**Computed net spin moment per atom and formation energy, crystals of four elements**

Calculations with PBE+U in VASP gave the net spin moment per atom and formation energy of the 9 crystals of four elements in this table.

| crystal | structure | net moment per atom (μB) | formation energy (eV/atom) |
|---|---|---|---|
| Tl2FeNiO4 | C2/c | 0.00 | -0.96 |
| Cr2In2Tl2O7 | P-3m1 | 0.20 | -1.49 |
| MnAu2SiO4 | Pc | 0.62 | -1.68 |
| Sr4Ni6WO16 | Fmm2 | 0.00 | -1.77 |
| NaCa2Co3O6 | Fmmm | 0.00 | -1.87 |
| V2MnCoO6 | R3 | 1.00 | -2.12 |
| RbVReO6 | Ima2 | 0.11 | -2.29 |
| CsKCr2F8 | P4/nmm | 0.00 | -3.10 |
| Hf2NiAgF11 | C2/m | 0.13 | -3.43 |

Across this table, formation energy and net spin moment per atom vary without a clear connection.

Calculations of this kind do not show whether all of these crystals can be made, and some exist only on paper.